This table holds the density of states near the Fermi level, mean nearest-neighbour distance and work function for 8 films with (001) faces. None of it is measured: the numbers were computed with LDA, using CP2K.

| crystal | crystal structure | film | DOS within 0.2 eV of the Fermi level (states/eV per atom) | mean nearest-neighbour distance (Å) | work function (eV) |
|---|---|---|---|---|---|
| AlGa2As3(001) | – | 8 Å, Ga at the surface | 0.454 | 2.5850 | 4.9 |
| GeSb(001) | rock salt | 14.3 Å | 0.442 | 2.7544 | 4.5 |
| Ni3Si2Ge(001) | – | 8 Å, Ge at the surface | 0.405 | 2.2564 | 4.5 |
| NiSi(001) | – | 8 Å, Si at the surface | 0.401 | 2.2394 | 4.5 |
| Al(001) | fcc | 10.1 Å | 0.460 | 2.8039 | 4.4 |
| In2Ni3Bi2(001) | C2/m | 5.1 Å | 0.581 | 2.4982 | 4.4 |
| Ni3Sn2Bi2(001) | C2/m | 5.2 Å | 0.652 | 2.5071 | 4.3 |
| Ti2N(001) | I4_1/amd | 6.7 Å | 0.706 | 2.0190 | 3.7 |

- The work function ranges from 3.7 eV for Ti2N(001) up to 4.9 eV for AlGa2As3(001).
- Where the density of states near the Fermi level is higher, the work function is usually smaller.
- An exception to watch for is AlGa2As3(001). Its density of states near the Fermi level of 0.454 states/eV per atom is above the 0.405 states/eV per atom of Ni3Si2Ge(001), and still its work function (4.9 eV) is larger than that of Ni3Si2Ge(001) (4.5 eV).